### Calculated density of states near the Fermi level, defect formation energy and maximum shift of a host atom of point defects in crystals that contain titanium

The following table gives calculated values of the density of states near the Fermi level, defect formation energy and maximum shift of a host atom for 11 point defects in crystals that contain titanium. All calculations were carried out with PBE in VASP 6.6.1.

```
crystal      crystal structure                                                      defect  DOS within 0.4 eV of the Fermi level (states/eV per atom)  defect formation energy (eV)  max. shift of a host atom (Å)
HfTiB2                  P2_1/m                            O interstitial, cell of 33 atoms                                                       0.47                         -3.02                           0.37
Ti4NbN5                   C2/m         N vacancy (next to 1 Nb and 5 Ti), cell of 29 atoms                                                       0.45                          2.30                           0.09
TiB2                    P6/mmm                            C interstitial, cell of 25 atoms                                                       0.19                          6.07                           0.15
Ti3TaSi2Ge2               Pmmm                         Ti-on-Ta antisite, cell of 32 atoms                                                       0.62                         -0.73                           0.03
TiAl2                     Cmmm           Ti-on-Al antisite (site 1 of 3), cell of 36 atoms                                                       0.59                         -0.05                           0.06
Ti4AlGaC2                P-6m2                         Ti-on-Ga antisite, cell of 32 atoms                                                       0.54                          1.60                           0.05
Ti2Ag                   I4/mmm                                Ag vacancy, cell of 26 atoms                                                       0.82                          1.37                           0.04
Zr3Ti2Si3             P6_3/mcm                           Si interstitial, cell of 33 atoms                                                       0.59                          0.37                           0.14
TiSi                      Pnma                                Si vacancy, cell of 31 atoms                                                       0.58                          2.74                           0.13
TiNbAl6                   C2/m  Al vacancy (next to 8 Al, 3 Nb and 1 Ti), cell of 23 atoms                                                       0.51                          2.71                           0.15
ZrTiN2                   P-6m2                            N interstitial, cell of 37 atoms                                                       0.31                          3.08                           0.65
```

Crystals with a higher density of states near the Fermi level tended to have a smaller maximum shift of a host atom. An exception was found in the Si interstitial in Zr3Ti2Si3 and the Ti-on-Ga antisite in Ti4AlGaC2. Although the density of states near the Fermi level was higher for the Si interstitial in Zr3Ti2Si3 (0.59 states/eV per atom) than for the Ti-on-Ga antisite in Ti4AlGaC2 (0.54 states/eV per atom), the maximum shift of a host atom of the Si interstitial in Zr3Ti2Si3 was larger: 0.14 Å against 0.05 Å. Of all the crystals listed, the N interstitial in ZrTiN2 had the largest maximum shift of a host atom and the Ti-on-Ta antisite in Ti3TaSi2Ge2 the smallest.

Each defect was neutral, and its energy was taken relative to the pure elements with which atoms were exchanged.